# Table of minimum direct gap, energy above the bulk and effective electron mass for sheets that contain bromine

All entries in the table come from rev-vdW-DF2 calculations in VASP 6.6.1 and give the minimum direct gap, energy above the bulk and effective electron mass of 7 sheets that contain bromine.

```
crystal            form  minimum direct gap (eV)  energy above the bulk (J/m²)  electron mass (mₑ)
Cd3Br4Cl2      2 layers                    3.099                         0.196                0.34
BiBr3          2 layers                    2.797                         0.179                0.47
PbBr2          2 layers                    2.732                         0.162                0.32
In2BrCl    single layer                    2.446                         0.308                0.34
AuBr           3 layers                    1.479                         0.255                0.64
In2IBr         3 layers                    1.467                         0.343                0.21
Ge2BrN     single layer                    1.201                         0.270                0.28
```

In most cases, the larger the minimum direct gap, the lower the energy above the bulk. Cd3Br4Cl2 runs against this trend: its minimum direct gap is larger than that of PbBr2 (3.099 eV against 2.732 eV), yet its energy above the bulk is higher (0.196 J/m² against 0.162 J/m²).

In2IBr has the highest energy above the bulk (0.343 J/m²) and PbBr2 the lowest energy above the bulk (0.162 J/m²). AuBr and In2IBr nearly match in minimum direct gap (1.479 eV, 1.467 eV) but not in energy above the bulk (0.255 J/m², 0.343 J/m²).